For 15 crystals that contain arsenic the table gives minimum direct gap and estimated Vickers hardness. The numbers were calculated with PBEsol, run in the unnamed plane-wave code.

\begin{tabular}{lrrr}
\hline
crystal & structure & minimum direct gap (eV) & estimated Vickers hardness (GPa) \\
\hline
AlGa2Sb2As & C222\_1 & 0.363 & 5.07 \\
Al2In2As3P & Pm & 0.759 & 5.13 \\
AlGa2AsP2 & P3m1 & 1.313 & 7.15 \\
Al3SbAsP & P3m1 & 0.644 & 5.51 \\
Al4SbAs3 & Amm2 & 0.713 & 5.47 \\
B3AsPN & P3m1 & 0.237 & 16.39 \\
In4AsP3 & Amm2 & 0.274 & 4.65 \\
AlInAs2 & R3m & 0.514 & 4.85 \\
Ga5As4P & Imm2 & 0.657 & 6.81 \\
AlIn2As2P & Cm & 0.618 & 4.90 \\
Al3Ga2As5 & R3m & 0.954 & 6.18 \\
Al5Sb4As & I-4 & 1.477 & 4.63 \\
Ga4AsP3 & Amm2 & 1.257 & 7.62 \\
Al5InAs6 & Pmm2 & 1.179 & 5.61 \\
Al2Ga4As3P3 & Pm & 1.174 & 6.93 \\
\hline
\end{tabular}

Knowing the estimated Vickers hardness here tells you little about the minimum direct gap. For the 11 crystals that contain aluminium, the mean estimated Vickers hardness comes to 5.58 GPa. The others average 8.87 GPa.

One limit of these calculations is that they do not show whether the crystals can be made. Some of them are purely on paper.